This table gives calculated formation energy and mean nearest-neighbour distance for 11 crystals that contain tantalum. The calculations used MACE-MPA-0 and were run in MACE 0.3.16.

<table>
<tr><th>crystal</th><th>structure</th><th>formation energy (eV/atom)</th><th>mean nearest-neighbour distance (Å)</th></tr>
<tr><td>ScTaPb2S6</td><td>Fm-3m</td><td>-0.7856</td><td>2.622</td></tr>
<tr><td>TaSbO5</td><td>Pmma</td><td>-2.2144</td><td>1.957</td></tr>
<tr><td>TaNb2CN2</td><td>I4mm</td><td>-0.8452</td><td>2.163</td></tr>
<tr><td>Ta2RuCN2</td><td>Cm</td><td>-0.4386</td><td>2.024</td></tr>
<tr><td>ScTa</td><td>P4/mmm</td><td>0.2145</td><td>2.928</td></tr>
<tr><td>Ta2Be</td><td>I4/mcm</td><td>-0.1896</td><td>2.514</td></tr>
<tr><td>Ta2NbN5</td><td>Cmc2_1</td><td>-1.0137</td><td>2.007</td></tr>
<tr><td>TaNbH2O6</td><td>C2/c</td><td>-2.3335</td><td>1.502</td></tr>
<tr><td>TaWMoAsP2</td><td>Cm</td><td>-0.4794</td><td>2.478</td></tr>
<tr><td>TaCu3Se2S2</td><td>Cmm2</td><td>-0.5810</td><td>2.372</td></tr>
<tr><td>TaAgS2</td><td>P6_3mc</td><td>-0.7348</td><td>2.483</td></tr>
</table>

Of all entries, ScTa has the highest formation energy (0.2145 eV/atom) and TaNbH2O6 the lowest formation energy (-2.3335 eV/atom). The formation energy mostly goes up with the mean nearest-neighbour distance. ScTaPb2S6 and Ta2RuCN2 are an exception. ScTaPb2S6 has a larger mean nearest-neighbour distance than Ta2RuCN2 (2.622 Å and 2.024 Å), but a lower formation energy (-0.7856 eV/atom and -0.4386 eV/atom). The mean formation energy is -1.3975 eV/atom among the 3 crystals that contain niobium and -0.6511 eV/atom among the others. Whether every one of these crystals can actually be made is beyond what these calculations show. Some exist only on paper.